### Maximum zone-centre phonon frequency without LO shift and shear modulus of crystals of space group Immm from calculation

I ran SevenNet-0 calculations in SevenNet for 12 crystals of space group Immm, and the table gives the maximum zone-centre phonon frequency without LO shift and shear modulus that came out of them. Calculations of this kind do not show whether all of these crystals can be made, and some of them exist only on paper.

```
crystal    max. phonon at Γ, no LO shift (cm⁻¹)  shear modulus (GPa)
Rb2NbAsP                                    199                16.50
Rb2MoAsP                                    207                22.41
Sr2MnO3                                     436                42.58
Co4Ni                                       247                64.09
Mg4CdO5                                     583                71.69
YSc2In2N5                                   551                86.00
Sc4InN5                                     591                97.33
Ta2VC3                                      547               107.65
Sc4AlN5                                     691               112.87
Sc4GaN5                                     667               113.48
Hf3C2N                                      568               135.97
Ti2NbCN2                                    551               137.32
```

Of all the crystals here, Ti2NbCN2 has the highest shear modulus (137.32 GPa), while Rb2NbAsP has the lowest (16.50 GPa). Crystals with a higher shear modulus mostly have a higher maximum zone-centre phonon frequency without LO shift as well. Compare Ti2NbCN2 with Sc4InN5. Although Ti2NbCN2 has the higher shear modulus, 137.32 GPa against 97.33 GPa, its maximum zone-centre phonon frequency without LO shift of 551 cm⁻¹ is lower than that of Sc4InN5, 591 cm⁻¹. Of the crystals in the table, 6 contain nitrogen. Their mean shear modulus is 113.83 GPa, while the others average 54.15 GPa. The series Sc4AlN5 112.87 GPa, Sc4GaN5 113.48 GPa, Sc4InN5 97.33 GPa differs in a single element, taken from successive rows of one group, yet the shear modulus does not move steadily one way.